Calculated values of the change in volume per atom, substitution energy, density of states near the Fermi level and distance to the site's neighbours are presented for 14 point defects in crystals that contain vanadium. The calculations were carried out with the unnamed code at the PBEsol level.

```
crystal    crystal structure                      defect  change in volume (%)  substitution energy (eV)  DOS within 0.4 eV of the Fermi level (states/eV per atom)  mean distance to neighbours (Å)
NbVIr2O8                Pmmm  Cl-doped, cell of 24 atoms                  3.93                     3.671                                                        0.4                            2.292
V2N3                   P-3m1  Ni-doped, cell of 35 atoms                  0.07                     3.329                                                        0.4                            2.097
TiVC2                 P4/mmm  Mn-doped, cell of 32 atoms                 -1.14                     2.406                                                        0.4                            2.053
V3GeN                   Cmcm   B-doped, cell of 30 atoms                  0.63                     2.122                                                        0.8                            2.050
TiVRuC                 P-3m1  Cl-doped, cell of 32 atoms                  2.32                     1.653                                                        0.7                            2.238
VW2Si3Ge3                 Cm  Al-doped, cell of 27 atoms                  0.67                     0.335                                                        0.3                            2.657
V3As2Se3               P-62m  Te-doped, cell of 24 atoms                  3.16                     0.247                                                        0.7                            2.834
Hf2V2SiGe               P4mm  Mo-doped, cell of 24 atoms                  0.62                     0.181                                                        0.4                            2.592
V3Co                   Pm-3n  Mn-doped, cell of 32 atoms                 -0.62                     0.149                                                        1.1                            2.645
TiV3Al2C2               P3m1  Ge-doped, cell of 32 atoms                 -0.40                    -0.088                                                        0.5                            2.798
V2AlC               P6_3/mmc   N-doped, cell of 32 atoms                 -0.38                    -1.431                                                        0.6                            1.985
ZrV2             cubic Laves  Co-doped, cell of 24 atoms                 -0.88                    -1.539                                                        1.5                            2.493
NbVC2                  P-6m2   S-doped, cell of 36 atoms                  2.03                    -1.954                                                        0.7                            2.342
V3CrO8                  Cmmm  Sc-doped, cell of 24 atoms                  2.42                    -2.152                                                        0.3                            2.066
```

Across the table, the distance to the site's neighbours spans from 1.985 Å in N-doped V2AlC up to 2.834 Å in Te-doped V3As2Se3. The substitution energy and the distance to the site's neighbours do not appear to be related in any systematic way here.